## Films that contain lead: minimum direct gap, ionisation energy and electron affinity

We calculated the minimum direct gap, ionisation energy and electron affinity of 9 films that contain lead with revTPSS, using VASP. The results are collected in the table. The structures used here had been relaxed beforehand with PBEsol.

```
crystal         crystal structure                     film  minimum direct gap (eV)  ionisation energy (eV)  electron affinity (eV)
SnPbSeS(11-20)                R3m                    6.3 Å                      0.7                    4.19                   3.860
PbS(11-20)              NiAs type                   12.2 Å                      0.8                    4.28                   3.619
Pb5SeS4(010)                 Immm                    5.9 Å                      1.5                    4.31                   2.782
GePbSeS(100)               Pmn2_1                   10.2 Å                      0.8                    4.40                   3.867
SnPbSe2(11-20)               R-3m                    8.5 Å                      0.9                    4.54                   3.677
Pb2TeSe(11-20)               R-3m                    4.4 Å                      1.5                    4.76                   3.351
BaPbTe2(110)                    –  10 Å, Pb at the surface                      1.0                    5.33                   4.441
CsPbBr3(010)                 Pnma                    6.8 Å                      3.7                    5.90                   2.213
PbBr2(100)                 rutile                   17.6 Å                      3.0                    6.62                   3.853
```

As a tendency, a larger minimum direct gap went with a higher ionisation energy in this table. The trend did not hold for Pb5SeS4(010) and SnPbSe2(11-20): Pb5SeS4(010) had the larger minimum direct gap (1.5 eV, against 0.9 eV for SnPbSe2(11-20)), but its ionisation energy, 4.31 eV, was lower than that of SnPbSe2(11-20), 4.54 eV. Taking only the 4 crystals that contain sulfur gave a mean ionisation energy of 4.29 eV. The other crystals averaged 5.43 eV. The ionisation energy was highest for PbBr2(100) (6.62 eV) and lowest for SnPbSeS(11-20) (4.19 eV).